For 8 crystals that contain sulfur, the table reports band gaps as obtained from calculations with r2SCAN+D3(BJ). These calculations were carried out in VASP 6.6.1. The column of mean atomic masses is derived from the formulas, not from the calculations.

```
crystal      structure  band gap (eV)  mean atomic mass (u)
PH12C6SN3          R3m            4.6                  8.23
MgS        zinc blende            4.2                 28.18
BeS        zinc blende            3.7                 20.54
ZnS        zinc blende            2.8                 48.72
PbS        zinc blende            1.1                119.63
MoS2          P6_3/mmc            1.0                 53.36
PbS          CsCl type            0.0                119.63
MnS          rock salt            0.0                 43.50
```

In most cases, a larger band gap goes with a lower mean atomic mass. The trend does not hold for PbS (zinc blende) relative to MnS. The band gap is larger for PbS (zinc blende) (1.1 eV) than for MnS (0.0 eV). The mean atomic mass of PbS (zinc blende) (119.63 u) is nonetheless higher than that of MnS (43.50 u).